We computed minimum direct gaps with HSE06@PBE in GPAW 26.7.0 for 16 crystals of space group Cm that contain tellurium, and the table gives the results. The crystal structures had been relaxed beforehand, using r2SCAN. The formula alone gives the mean atomic mass, so that column does not depend on the calculations.

```
crystal      mean atomic mass (u)  minimum direct gap (eV)
Ge8Te5Se3                      91                      0.7
Bi3SbTe5Se                    147                      0.8
Ge5Te4S                        91                      1.0
Zn2SnTe2Se                     97                      1.1
Zn4Cd2Te3S3                    80                      1.3
Zn2TeS                         73                      1.4
Cd2PbTe2Se                    128                      1.4
MgZnCd4Te6                    109                      1.6
Zn5HgTe6                      108                      1.6
ZnBeHgTe3                     110                      1.7
MgCd2Te2Se                     97                      1.8
MgZn2CdTe4                     97                      2.0
Mg2PbTe2Se                     98                      2.1
Mg3ZnCd2Te6                    94                      2.1
CaMg2CdTe4                     89                      2.5
Mg4Te3S                        64                      2.6
```

Of all entries, Mg4Te3S has the largest minimum direct gap, at 2.6 eV, and Ge8Te5Se3 the smallest, at 0.7 eV. There is no obvious pattern linking the minimum direct gap to the mean atomic mass in these results. Averaged over the 7 crystals that contain magnesium, the minimum direct gap is 2.1 eV, compared with 1.2 eV for the rest.